## Computed estimated Vickers hardness, elastic constant C12, elastic constant C44 and minimum direct gap across crystals that contain phosphorus

For 8 crystals that contain phosphorus, we calculated the estimated Vickers hardness, elastic constant C12, elastic constant C44 and minimum direct gap with PBEsol as implemented in CP2K.

| crystal | structure | estimated Vickers hardness (GPa) | C12 (GPa) | C44 (GPa) | minimum direct gap (eV) |
|---|---|---|---|---|---|
| GaB2PN2 | I-4m2 | 23 | 37 | 164.1 | 0.775 |
| GaBAsP | R3m | 11 | 47 | 65.7 | 1.106 |
| Al2AsP | R3m | 6 | 48 | 37.2 | 2.010 |
| B4PN3 | P-43m | 40 | 136 | 303.8 | 1.562 |
| GaAlP2 | R3m | 7 | 52 | 43.2 | 1.702 |
| GaP | Pa-3 | 9 | 43 | 61.3 | 0.213 |
| AlIn2AsP2 | P3m1 | 5 | 44 | 28.1 | 0.445 |
| Al4As3P | P-43m | 6 | 55 | 51.4 | 1.216 |

There is a tendency for the elastic constant C44 to be higher where the estimated Vickers hardness is higher. A departure from this pattern appears for GaAlP2 and Al4As3P. The estimated Vickers hardness is higher for GaAlP2 (7 GPa) than for Al4As3P (6 GPa), yet the elastic constant C44 is lower for GaAlP2 (43.2 GPa) than for Al4As3P (51.4 GPa). A mean estimated Vickers hardness of 25 GPa is found for the 3 crystals that contain boron, while the other crystals average 7 GPa. Across the table, the estimated Vickers hardness spans from 5 GPa for AlIn2AsP2 up to 40 GPa for B4PN3. Calculations such as these cannot show whether every crystal in the set can be made. Some are known only on paper.